# The effective hole mass and minimum optical phonon frequency of crystals that contain selenium

Calculated with LDA in SIESTA, the effective hole mass and minimum optical phonon frequency of 14 crystals that contain selenium are set out below.

| crystal | structure | hole mass (mₑ) | min. optical phonon at Γ (cm⁻¹) |
|---|---|---|---|
| Ga3InSe4 | P3m1 | 0.119 | 23.87 |
| Cd3Te2Se | Imm2 | 0.128 | 34.46 |
| Zn3Te2Se | Imm2 | 0.194 | 48.57 |
| Ga4TeSeS2 | P3m1 | 0.233 | 27.58 |
| CaPbSe2 | R-3m | 0.241 | 73.47 |
| Zn4TeSe2S | P3m1 | 0.259 | 34.87 |
| HfSeS | P3m1 | 0.262 | 109.61 |
| MgPbSeS | R3m | 0.265 | 81.19 |
| Al2TeSe | P-6m2 | 0.293 | 14.71 |
| Al4Se3S | P3m1 | 0.404 | 21.52 |
| MgPbSeS | P3m1 | 0.570 | 24.39 |
| HgPbTeSe | R3m | 0.635 | 65.75 |
| MoTeSe | P6_3mc | 1.035 | 30.45 |
| MoTeSe | R3m | 1.047 | 141.52 |

In this table the effective hole mass and the minimum optical phonon frequency show no clear relation. The effective hole mass ranges from 0.119 mₑ for Ga3InSe4 to 1.047 mₑ for MoTeSe (R3m).